## Maximum gap near the Fermi level and maximum atomic spin moment for a set of point defects in crystals that contain magnesium

The maximum gap near the Fermi level and maximum atomic spin moment of 6 point defects in crystals that contain magnesium were obtained from BEEF-vdW calculations run in VASP, and the results are tabulated here. Structural relaxation had been done beforehand with r2SCAN.

\begin{tabular}{lrrrr}
\hline
crystal & crystal structure & defect & max. gap near the Fermi level (eV) & max. spin moment of an atom (μB) \\
\hline
Mg2BiAsO6 & Cmcm & 4.17\% P & 1.655 & 0.32 \\
MgO & rock salt & Re-doped, cell of 54 atoms & 3.267 & 0.79 \\
MgInAg2F7 & Imma & Hg-doped, cell of 44 atoms & 1.668 & 0.32 \\
Mg3BN3 & P4/mmm & B interstitial, cell of 57 atoms & 0.587 & 0.07 \\
Mg2PN3 & Cmc2\_1 & In-doped, cell of 48 atoms & 2.271 & 0.25 \\
MgSiO3 & Cmcm & B-doped, cell of 60 atoms & 4.661 & 0.42 \\
\hline
\end{tabular}

The calculated maximum atomic spin moment was largest for Re-doped MgO (0.79 μB) and smallest for the B interstitial in Mg3BN3 (0.07 μB). Where the maximum atomic spin moment was larger, the maximum gap near the Fermi level was usually larger too.

The tendency did not hold for Mg2BiAsO6 with 4.17% P and In-doped Mg2PN3. Mg2BiAsO6 with 4.17% P had a maximum atomic spin moment of 0.32 μB and a maximum gap near the Fermi level of 1.655 eV, while In-doped Mg2PN3 had 0.25 μB and 2.271 eV, so the larger maximum atomic spin moment came with the smaller maximum gap near the Fermi level. Splitting the table into the 3 crystals that contain oxygen and the rest gave mean maximum atomic spin moments of 0.51 μB and 0.21 μB.